Crystals that contain zinc, calculated minimum direct gaps

The table lists the minimum direct gaps of 10 crystals that contain zinc, calculated with PBEsol+D3(BJ) in VASP. The crystal structures were relaxed beforehand with r2SCAN. The column of mean atomic mass is derived from the formula alone.

```json
[
  {"crystal": "MgZnO2", "structure": "C2/m", "minimum direct gap (eV)": 1.960, "mean atomic mass (u)": 30.4},
  {"crystal": "MgZnO2", "structure": "Pmc2_1", "minimum direct gap (eV)": 2.031, "mean atomic mass (u)": 30.4},
  {"crystal": "MgZn4O5", "structure": "C2/m", "minimum direct gap (eV)": 1.662, "mean atomic mass (u)": 36.6},
  {"crystal": "CaZn3O4", "structure": "Amm2", "minimum direct gap (eV)": 1.156, "mean atomic mass (u)": 37.5},
  {"crystal": "Zn2SiGeP4", "structure": "I-4", "minimum direct gap (eV)": 1.310, "mean atomic mass (u)": 44.4},
  {"crystal": "MgZn7Se2S6", "structure": "P3m1", "minimum direct gap (eV)": 1.494, "mean atomic mass (u)": 52.0},
  {"crystal": "Zn2BeSe2S", "structure": "P3m1", "minimum direct gap (eV)": 1.830, "mean atomic mass (u)": 55.0},
  {"crystal": "Zn2CdSeS2", "structure": "I-4m2", "minimum direct gap (eV)": 1.192, "mean atomic mass (u)": 64.4},
  {"crystal": "BaSrZnP2", "structure": "Cmc2_1", "minimum direct gap (eV)": 0.666, "mean atomic mass (u)": 70.5},
  {"crystal": "ZnSe", "structure": "wurtzite", "minimum direct gap (eV)": 1.215, "mean atomic mass (u)": 72.2}
]
```

In most cases, the crystal with the larger minimum direct gap has the lower mean atomic mass. Counterexample: Zn2BeSe2S and CaZn3O4. Minimum direct gap: 1.830 eV and 1.156 eV. Mean atomic mass: 55.0 u and 37.5 u. So Zn2BeSe2S has the larger minimum direct gap and yet the higher mean atomic mass. MgZnO2 (Pmc2_1) has the largest minimum direct gap in the table, 2.031 eV, and BaSrZnP2 the smallest, 0.666 eV. Whether each of these crystals can actually be made is not established by the calculations, and some are known only on paper.